Calculated band gap, density and effective hole mass for crystals of space group Amm2

The table lists band gap, density and effective hole mass for 15 crystals of space group Amm2. All values were calculated with r2SCAN in VASP 6.6.1. Not all of these crystals are known to be makeable. Some exist only on paper, and calculations of this kind do not settle the question.

```
crystal        band gap (eV)  density (g/cm³)  hole mass (mₑ)
TiFeBi2O6                0.4             7.16            2.35
CsScHf2O6                3.9             7.40            1.84
Sc4ZrHfO10               5.1             4.68            1.61
Rb6SbPTe8                0.6             4.05            1.47
CsAg2IBrCl               2.7             4.50            1.19
ZrTiAl4O10               3.6             3.97            1.12
ZrSiGe2O6                3.0             4.70            0.87
Ba3CdO4                  0.6             6.08            0.87
MgZn2CdO4                1.1             5.10            0.68
Mg3CdSeS3                2.5             3.10            0.54
AlGa2In3N6               0.9             7.49            0.54
Cs3KTi2Ag4Te8            1.1             5.11            0.44
Zn2Cd2TeSeS2             1.1             5.12            0.30
Ca8Bi3PO2                1.4             4.69            0.27
Ga4As3P                  1.2             5.03            0.15
```

The effective hole mass ranges from 0.15 mₑ for Ga4As3P to 2.35 mₑ for TiFeBi2O6. In this table, the effective hole mass and the band gap show no clear relation.